Computed band gap, ionisation energy and electron affinity of films that contain gallium

The band gap, ionisation energy and electron affinity of 9 films that contain gallium, calculated at the WC level with GPAW, are listed in the table. The crystal structures had been relaxed beforehand with PBEsol.

| crystal | crystal structure | film | band gap (eV) | ionisation energy (eV) | electron affinity (eV) |
|---|---|---|---|---|---|
| AlGaInP3(11-20) | P3m1 | 4.0 Å | 2.0 | 5.6 | 3.66 |
| GaCl2(001) | Pnna | 4.7 Å | 4.2 | 6.7 | 2.50 |
| GaPO4(100) | I-4 | 4.9 Å | 3.1 | 8.2 | 5.16 |
| AlGaO3(11-20) | R3c | 9.8 Å | 2.3 | 7.1 | 4.85 |
| Al2GaP3(11-20) | P3m1 | 7.7 Å | 1.3 | 5.7 | 4.40 |
| AlGaPN(010) | Cm | 8.7 Å | 0.8 | 4.8 | 3.98 |
| GaInN2(010) | – | 12 Å, In at the surface | 0.6 | 5.2 | 4.61 |
| Ga2InP3(010) | Imm2 | 17.7 Å | 0.8 | 5.3 | 4.47 |
| LiGaO2(11-20) | R-3m | 5.8 Å | 2.6 | 6.0 | 3.49 |

Crystals with a larger band gap tend to show a higher ionisation energy as well. This tendency is not followed by AlGaInP3(11-20) and Al2GaP3(11-20). Although the band gap of AlGaInP3(11-20) is larger (2.0 eV against 1.3 eV), its ionisation energy of 5.6 eV is lower than the 5.7 eV of Al2GaP3(11-20). A mean band gap of 1.1 eV is found for the 3 crystals that contain indium, and of 2.4 eV for the others.